**Maximum zone-centre phonon frequency without LO shift and minimum optical phonon frequency of crystals that contain carbon**

The table below lists the maximum zone-centre phonon frequency without LO shift and minimum optical phonon frequency of 10 crystals that contain carbon, calculated with GFN1-xTB in tblite. The column with the mean atomic mass is derived from the formula, not from the calculated results.

```json
[
  {"crystal": "SiC (Imm2)", "mean atomic mass (u)": 20.05, "max. phonon at Γ, no LO shift (cm⁻¹)": 830, "min. optical phonon at Γ (cm⁻¹)": 294.14},
  {"crystal": "GeC (P6_3mc)", "mean atomic mass (u)": 42.32, "max. phonon at Γ, no LO shift (cm⁻¹)": 685, "min. optical phonon at Γ (cm⁻¹)": 100.17},
  {"crystal": "Si5SnC4 (R3m)", "mean atomic mass (u)": 30.72, "max. phonon at Γ, no LO shift (cm⁻¹)": 804, "min. optical phonon at Γ (cm⁻¹)": 72.60},
  {"crystal": "Si2Ge3C (P3m1)", "mean atomic mass (u)": 47.68, "max. phonon at Γ, no LO shift (cm⁻¹)": 522, "min. optical phonon at Γ (cm⁻¹)": 57.51},
  {"crystal": "Ge4C (C2/m)", "mean atomic mass (u)": 60.51, "max. phonon at Γ, no LO shift (cm⁻¹)": 508, "min. optical phonon at Γ (cm⁻¹)": 51.33},
  {"crystal": "Si4Ge2SnC3 (P3m1)", "mean atomic mass (u)": 41.23, "max. phonon at Γ, no LO shift (cm⁻¹)": 715, "min. optical phonon at Γ (cm⁻¹)": 31.20},
  {"crystal": "Si4Ge2PbC3 (P3m1)", "mean atomic mass (u)": 50.08, "max. phonon at Γ, no LO shift (cm⁻¹)": 666, "min. optical phonon at Γ (cm⁻¹)": 29.60},
  {"crystal": "LiHgC12 (P6/mmm)", "mean atomic mass (u)": 25.12, "max. phonon at Γ, no LO shift (cm⁻¹)": 1427, "min. optical phonon at Γ (cm⁻¹)": 11.79},
  {"crystal": "Si6Ge7Sn2C (P3m1)", "mean atomic mass (u)": 57.90, "max. phonon at Γ, no LO shift (cm⁻¹)": 685, "min. optical phonon at Γ (cm⁻¹)": -176.27},
  {"crystal": "PbC11 (P-6m2)", "mean atomic mass (u)": 28.28, "max. phonon at Γ, no LO shift (cm⁻¹)": 2446, "min. optical phonon at Γ (cm⁻¹)": -1084.11}
]
```

In terms of maximum zone-centre phonon frequency without LO shift, PbC11 comes out on top with 2446 cm⁻¹, and Ge4C at the bottom with 508 cm⁻¹. Where a crystal has a higher mean atomic mass than another, its maximum zone-centre phonon frequency without LO shift is in most cases lower.

Exceptions exist, such as Si6Ge7Sn2C compared with Si2Ge3C. The mean atomic mass of Si6Ge7Sn2C (57.90 u) is higher than that of Si2Ge3C (47.68 u), but its maximum zone-centre phonon frequency without LO shift (685 cm⁻¹) is higher than 522 cm⁻¹. The same is seen when PbC11 is compared with SiC. Although the mean atomic mass of PbC11 is higher (28.28 u vs. 20.05 u), the maximum zone-centre phonon frequency without LO shift of PbC11 is higher, at 2446 cm⁻¹ compared with 830 cm⁻¹ for SiC. A mean maximum zone-centre phonon frequency without LO shift of 630 cm⁻¹ is obtained for the 6 crystals that contain germanium, compared with 1377 cm⁻¹ for the others.

A negative entry among the phonon frequencies should be read as an imaginary frequency, which means that the structure is unstable in this form. These results say nothing about whether all the crystals can be produced. Some of them are purely hypothetical.